**Crystals that contain manganese and their maximum atomic spin moment and Fermi velocity**

The maximum atomic spin moment and Fermi velocity shown here for 11 crystals that contain manganese were obtained by calculation, with WC as the method and FLEUR as the program. The geometry of each crystal comes from an earlier relaxation with PBE.

\begin{tabular}{lrr}
\hline
crystal & max. spin moment of an atom (μB) & mean Fermi velocity (×10⁵ m/s) \\
\hline
Mn2FeIr (Heusler) & 2.69 & 3.079 \\
MnZn (CsCl type) & 2.86 & 3.029 \\
MnS (NiAs type) & 3.91 & 3.378 \\
MnPt3 (Cu3Au type) & 3.80 & 4.027 \\
MnCoCuPb (F-43m) & 3.56 & 3.444 \\
Mn2CoNi (Pmm2) & 0.00 & 2.080 \\
Mn3Pt (Cu3Au type) & 0.65 & 3.561 \\
MnZnNi2 (Pmmm) & 3.33 & 4.429 \\
MnCoO2 (R-3m) & 4.22 & 0.935 \\
MnCoNiPt (P4mm) & 2.75 & 1.969 \\
MnRh2Sn (Heusler) & 3.84 & 4.120 \\
\hline
\end{tabular}

Knowing the Fermi velocity of a crystal in this table tells us little about its maximum atomic spin moment. Of all the crystals listed, MnCoO2 has the largest maximum atomic spin moment (4.22 μB) and Mn2CoNi the smallest (0.00 μB).